The effective electron mass, formation energy and band gap given here for 11 crystals that contain carbon come from PBEsol calculations in Quantum ESPRESSO 7.5. Mean atomic masses follow from the formulas, not from the calculations.

<table>
<tr><th>crystal</th><th>structure</th><th>electron mass (mₑ)</th><th>mean atomic mass (u)</th><th>formation energy (eV/atom)</th><th>band gap (eV)</th></tr>
<tr><td>Si3GeC4</td><td>Cm</td><td>0.36</td><td>25.6</td><td>-0.1068</td><td>2.1</td></tr>
<tr><td>Zr3SnC4</td><td>P-43m</td><td>0.31</td><td>55.1</td><td>0.0972</td><td>0.3</td></tr>
<tr><td>LiAgCO3</td><td>P2_1</td><td>0.96</td><td>29.1</td><td>-1.3356</td><td>1.8</td></tr>
<tr><td>Li3AgC2O6</td><td>P1</td><td>1.17</td><td>20.7</td><td>-1.6259</td><td>2.5</td></tr>
<tr><td>K2La2SiC3O12</td><td>Pm</td><td>1.01</td><td>30.6</td><td>-2.2687</td><td>3.3</td></tr>
<tr><td>MgZnC2N4</td><td>I2_12_12_1</td><td>0.80</td><td>21.2</td><td>-0.3495</td><td>3.7</td></tr>
<tr><td>Si2CO6</td><td>C2</td><td>0.54</td><td>18.2</td><td>-2.2089</td><td>6.2</td></tr>
<tr><td>HfSi5C6</td><td>P3m1</td><td>0.48</td><td>32.6</td><td>-0.1472</td><td>1.1</td></tr>
<tr><td>Li2Mg2CS</td><td>P4mm</td><td>0.21</td><td>17.8</td><td>-0.2973</td><td>1.2</td></tr>
<tr><td>AlCuC2O6</td><td>R-3</td><td>1.23</td><td>21.1</td><td>-1.6168</td><td>1.4</td></tr>
<tr><td>Li2CS3</td><td>C2/c</td><td>0.85</td><td>20.3</td><td>-0.5060</td><td>1.4</td></tr>
</table>

Effective electron mass and formation energy tend to run opposite ways: a larger effective electron mass mostly means a lower formation energy. LiAgCO3 is an exception: its effective electron mass is larger than that of Si2CO6 (0.96 mₑ against 0.54 mₑ), yet its formation energy is higher (-1.3356 eV/atom against -2.2089 eV/atom).

Another exception concerns Si3GeC4, whose effective electron mass of 0.36 mₑ is larger than the 0.21 mₑ of Li2Mg2CS, but whose formation energy of -0.1068 eV/atom is higher than the -0.2973 eV/atom of Li2Mg2CS. The effective electron mass averages 0.98 mₑ among the 5 crystals that contain oxygen and 0.50 mₑ among the others. The largest effective electron mass belongs to AlCuC2O6 (1.23 mₑ), the smallest effective electron mass to Li2Mg2CS (0.21 mₑ).